Minimum direct gap and mean nearest-neighbour distance, calculated for crystals of space group I-42d that contain nitrogen

Calculated with PBE in the unnamed plane-wave code, the minimum direct gap and mean nearest-neighbour distance of 8 crystals of space group I-42d that contain nitrogen are listed here. The mean atomic mass is not a calculated result but follows from the formula.

```
crystal	mean atomic mass (u)	minimum direct gap (eV)	mean nearest-neighbour distance (Å)
GaInN2	53	0.3	2.030
GeSn2N4	52	0.4	1.931
Si2PbN4	46	1.0	1.814
Hf2GeN4	69	1.7	1.933
ZrSi2N4	29	3.2	1.800
Si2GeN4	26	3.2	1.769
HfSi2N4	42	3.2	1.797
MgSiN2	20	3.7	1.850
```

Mean nearest-neighbour distance ranges from 1.769 Å for Si2GeN4 to 2.030 Å for GaInN2. Broadly, mean nearest-neighbour distance rises with mean atomic mass. An exception is HfSi2N4. Its mean atomic mass, 42 u, is higher than that of MgSiN2, 20 u, but its mean nearest-neighbour distance, 1.797 Å, is smaller than the 1.850 Å of MgSiN2.